### Crystals that contain tin: calculated band gap, effective hole mass and density

The table lists the band gap, effective hole mass and density of 7 crystals that contain tin. All values were calculated with LDA in SIESTA 5.4.2.

```
crystal      structure  band gap (eV)  hole mass (mₑ)  density (g/cm³)
HfSi2SnO8        I-4m2           2.76            2.02             6.33
MgSnO3             R32           2.15            2.02             5.67
Sc2ZnSnN4           Pm           0.93            1.60             5.06
CaCu2SnSe3S         Cm           0.45            0.64             4.79
HfSnO3             R-3           2.05            0.57             7.17
Sn2IF3            Cmcm           2.16            0.54             5.61
Mg2GeSnN4           Pc           1.92            0.49             4.81
```

The table shows a link between the two properties. A higher density mostly comes with a larger band gap. HfSnO3 and Sn2IF3 go against this tendency. The density of HfSnO3 is higher, 7.17 g/cm³ against 5.61 g/cm³. Yet its band gap is smaller, 2.05 eV against 2.16 eV.

CaCu2SnSe3S and Mg2GeSnN4 are close in density (4.79 g/cm³, 4.81 g/cm³). They differ clearly in band gap (0.45 eV, 1.92 eV). The mean band gap is 2.32 eV for the 3 crystals that contain oxygen. It is 1.36 eV for the remaining crystals. The band gap ranges from 0.45 eV for CaCu2SnSe3S to 2.76 eV for HfSi2SnO8.